# Density of states near the Fermi level, defect formation energy and outward shift of the neighbours across a set of point defects in crystals that contain molybdenum

For this exercise we calculated the density of states near the Fermi level, defect formation energy and outward shift of the neighbours of 10 point defects in crystals that contain molybdenum with rev-vdW-DF2, using VASP, and collected the results in the table.

<table>
<tr><th>crystal</th><th>crystal structure</th><th>defect</th><th>DOS within 0.4 eV of the Fermi level (states/eV per atom)</th><th>defect formation energy (eV)</th><th>mean outward shift of neighbours (Å)</th></tr>
<tr><td>TiMoSeS3</td><td>P3m1</td><td>Mo-on-Se antisite (next to 3 Mo), cell of 36 atoms</td><td>0.47</td><td>3.588</td><td>-0.2</td></tr>
<tr><td>TaMoSe2S2</td><td>P-6m2</td><td>Mo vacancy, cell of 23 atoms</td><td>0.67</td><td>5.005</td><td>0.0</td></tr>
<tr><td>TaMoSeS3</td><td>P3m1</td><td>Mo-on-Ta antisite, cell of 24 atoms</td><td>0.30</td><td>0.479</td><td>0.0</td></tr>
<tr><td>TiMoS4</td><td>P-6m2</td><td>Mo-on-S antisite (next to 3 Mo), cell of 24 atoms</td><td>0.52</td><td>3.755</td><td>-0.2</td></tr>
<tr><td>Mo3SnS8</td><td>P-6m2</td><td>S vacancy (site 1 of 4), cell of 35 atoms</td><td>0.18</td><td>3.479</td><td>0.0</td></tr>
<tr><td>NbW2MoS8</td><td>Pmm2</td><td>S-on-W antisite (site 1 of 2), cell of 24 atoms</td><td>0.41</td><td>5.402</td><td>0.0</td></tr>
<tr><td>VMoSe2S2</td><td>P-6m2</td><td>S-on-Mo antisite, cell of 24 atoms</td><td>0.45</td><td>5.512</td><td>0.1</td></tr>
<tr><td>TiWMo2Te8</td><td>Pmm2</td><td>Te vacancy (next to 1 Mo and 2 Ti), cell of 23 atoms</td><td>0.26</td><td>1.717</td><td>0.3</td></tr>
<tr><td>NbWMo2S8</td><td>Pmm2</td><td>W-on-Mo antisite (site 2 of 2), cell of 24 atoms</td><td>0.30</td><td>0.214</td><td>0.0</td></tr>
<tr><td>TaMoTe4</td><td>P-6m2</td><td>Ta vacancy, cell of 23 atoms</td><td>0.31</td><td>1.946</td><td>0.0</td></tr>
</table>

Of the crystals in the table, the Mo vacancy in TaMoSe2S2 has the highest density of states near the Fermi level, 0.67 states/eV per atom, and the S vacancy in Mo3SnS8 has the lowest, 0.18 states/eV per atom. Compare the defect formation energy with the density of states near the Fermi level: where one is higher, the other is usually higher too. The tendency does not hold for the S vacancy in Mo3SnS8 and the Mo-on-Ta antisite in TaMoSeS3. The defect formation energy of the S vacancy in Mo3SnS8 is higher, 3.479 eV against 0.479 eV, but its density of states near the Fermi level, 0.18 states/eV per atom, is lower than that of the Mo-on-Ta antisite in TaMoSeS3, 0.30 states/eV per atom. The 4 crystals that contain selenium have a mean density of states near the Fermi level of 0.47 states/eV per atom, the others one of 0.33 states/eV per atom.